The table lists density, Poisson's ratio and shear modulus for 11 crystals of space group P4/mbm, calculated with PET-OMat-S in UPET.

```
crystal   density (g/cm³)  Poisson's ratio  shear modulus (GPa)
Li3Ge2                3.2            0.271                   18
Li2Sc2Sn              3.7            0.339                   17
Ti2RuSi2              5.7            0.264                   94
Ga3Ge2                5.9            0.350                   17
Zr2CrB2               6.5            0.230                  113
MnFeB                 7.6            0.202                  129
Ti2PtSi2              7.7            0.266                   90
Gd2AgGe2              8.4            0.268                   38
TaNb2B2              10.1            0.229                  167
Hf2TaSi2             11.4            0.238                  105
Ta2NbB2              12.4            0.241                  158
```

The density ranges from 3.2 g/cm³ for Li3Ge2 to 12.4 g/cm³ for Ta2NbB2. A higher shear modulus generally goes with a higher density in this set. One exception is Zr2CrB2 compared with Gd2AgGe2: its shear modulus is higher (113 GPa against 38 GPa), but its density is lower (6.5 g/cm³ against 8.4 g/cm³). The mean density is 11.3 g/cm³ for the 3 crystals that contain tantalum and 6.1 g/cm³ for the remainder.